This entry collects 13 films that contain niobium. For each one, the mean nearest-neighbour distance, density of states near the Fermi level and work function were calculated with LDA, and the runs were done in GPAW.

```
crystal          crystal structure                     film  mean nearest-neighbour distance (Å)  DOS within 0.2 eV of the Fermi level (states/eV per atom)  work function (eV)
NbAs2(100)                    C2/m                   12.1 Å                                 2.59                                                       0.47                 4.9
Nb2AsP(100)                   Imm2                    6.7 Å                                 2.45                                                       0.70                 4.8
NbNiSi(110)           half-Heusler                    3.9 Å                                 2.33                                                       1.29                 4.6
Hf3Nb2Ge10(001)                  –   9 Å, Nb at the surface                                 2.60                                                       0.36                 4.6
Ta2NbC3(10-10)               P-3m1                    5.4 Å                                 2.02                                                       0.37                 4.5
Ta2NbAl9(100)                 C2/m                   13.6 Å                                 2.65                                                       0.42                 4.5
TiNbO4(100)                P-42_1m                    4.7 Å                                 1.85                                                       0.59                 4.4
TaNbSi4(0001)                    –   9 Å, Ta at the surface                                 2.56                                                       0.78                 4.4
NbSi2(0001)                      –   9 Å, Nb at the surface                                 2.55                                                       0.77                 4.2
Ta3Nb2(001)                   C2/m                    5.1 Å                                 2.69                                                       1.08                 4.1
NbSiC2(10-10)               P6_3mc                   13.7 Å                                 1.91                                                       0.40                 4.0
Nb2V3Si10(001)                   –  10 Å, Nb at the surface                                 2.47                                                       0.64                 4.0
Nb2W2Mo(100)                  C2/m                    6.5 Å                                 2.59                                                       1.04                 3.8
```

Of all entries, NbNiSi(110) has the highest density of states near the Fermi level (1.29 states/eV per atom) and Hf3Nb2Ge10(001) has the lowest density of states near the Fermi level (0.36 states/eV per atom). There is no clear trend linking the work function to the density of states near the Fermi level in this set.